# Calculated volume per atom, formation energy and maximum atomic spin moment of crystals of space group Imma

This section reports the volume per atom, formation energy and maximum atomic spin moment of 16 crystals of space group Imma. The values were calculated with VASP 6.6.1, using PBE+U.

| crystal | volume per atom (Å³) | formation energy (eV/atom) | max. spin moment of an atom (μB) |
|---|---|---|---|
| Li2ScFeF7 | 13.17 | -3.34 | 3.78 |
| La2MnSbO7 | 13.82 | -2.92 | 3.97 |
| Li2AlCoF7 | 11.54 | -3.15 | 2.80 |
| LiCdNi2F7 | 12.19 | -2.50 | 1.83 |
| Li2MnGaF7 | 12.77 | -2.97 | 4.67 |
| MgTl2NiF7 | 14.88 | -2.58 | 1.83 |
| Na2MnP2O7 | 15.85 | -2.56 | 4.62 |
| CsCdNiF6 | 17.36 | -2.42 | 2.31 |
| LiV2CuO4 | 9.82 | -1.99 | 2.38 |
| KVW2O8 | 12.72 | -2.30 | 1.85 |
| Co2SnO4 | 11.98 | -1.66 | 2.69 |
| CoBiO4 | 13.83 | -1.24 | 0.00 |
| K2GaNiF7 | 14.64 | -2.88 | 1.85 |
| LiCrSnO4 | 11.77 | -2.28 | 2.97 |
| KNi2F5 | 14.74 | -2.41 | 1.85 |
| GaFeBiO4 | 13.40 | -1.70 | 3.75 |

Of the crystals listed, CsCdNiF6 has the largest volume per atom, 17.36 Å³, and LiV2CuO4 has the smallest volume per atom, 9.82 Å³. Within this set, the maximum atomic spin moment cannot be inferred from the volume per atom in any clear way. Separating the 6 crystals that contain lithium from the others gives mean volumes per atom of 11.88 Å³ and 14.32 Å³, respectively. The volume per atom hardly distinguishes La2MnSbO7 from CoBiO4, at 13.82 Å³ and 13.83 Å³, whereas their maximum atomic spin moments differ markedly, 3.97 μB against 0.00 μB. The calculations do not establish that every crystal listed can be made. Some of them are purely hypothetical.